### Table of band gaps for crystals that contain gallium

I calculated the band gaps of 12 crystals that contain gallium with r2SCAN+D3(BJ) in GPAW 26.7.0, and the table below lists the results. All geometries come from an earlier relaxation with PBEsol. The mean atomic mass is not a result of the calculations. It follows from the formula.

| crystal | structure | band gap (eV) | mean atomic mass (u) |
|---|---|---|---|
| Ga2O3 | R-3c | 3.41 | 37.5 |
| Al2Ga2As3P | Amm2 | 1.61 | 56.1 |
| Ga5As3P2 | Imm2 | 1.55 | 63.5 |
| AlGa3SbP3 | Pmm2 | 0.86 | 56.4 |
| GaAgTe2 | I-42d | 0.75 | 108.2 |
| GaAlSb2 | P3m1 | 0.55 | 85.1 |
| Ga4Sb3As | P-43m | 0.17 | 89.9 |
| GaCu6Pb | Pmm2 | 0.00 | 82.3 |
| GaBiAsP | P3m1 | 0.00 | 96.1 |
| GaTlAsP | Pmm2 | 0.00 | 95.0 |
| Ga3Sb2As | P3m1 | 0.00 | 87.9 |
| LaGa2 | P6/mmm | 0.00 | 92.8 |

The mean atomic mass and the band gap tend to move in opposite directions in this table, although a few rows break the pattern. One exception is GaAgTe2: its mean atomic mass is higher than that of GaCu6Pb (108.2 u against 82.3 u), yet its band gap is larger (0.75 eV against 0.00 eV).